We calculated the net spin moment per atom and density of states near the Fermi level of 10 crystals of four elements with LDA in FLEUR and give the results in the table. The crystal structures were relaxed beforehand with PBEsol, a different method from the one used for these values. Mean atomic masses are given for comparison. They follow from the formula and are not an output of the calculations.

```
crystal,structure,net moment per atom (μB),mean atomic mass (u),DOS within 0.2 eV of the Fermi level (states/eV per atom)
Ce2AsICl2,P4mm,0.299,92.2,3.69
LaMnPS,P4/nmm,0.377,64.2,0.67
MnFeW4B4,P4/m,0.321,88.9,0.56
Ba2CeRuO6,Fm-3m,0.185,61.2,0.48
AlRuBi2O6,C2/m,0.000,64.2,0.42
Ba2TiRuO6,P4/mmm,0.000,52.0,0.38
Sr2CuSbO6,Fm-3m,0.000,45.7,0.33
Ba2NbFeO6,P4/mmm,0.365,51.9,0.27
GaCuSn2O6,Pmm2,0.000,46.7,0.18
LuScMn2O6,P-3m1,0.737,42.6,0.15
```

Sorted by net spin moment per atom, the crystals show no clear pattern in their densities of states near the Fermi level.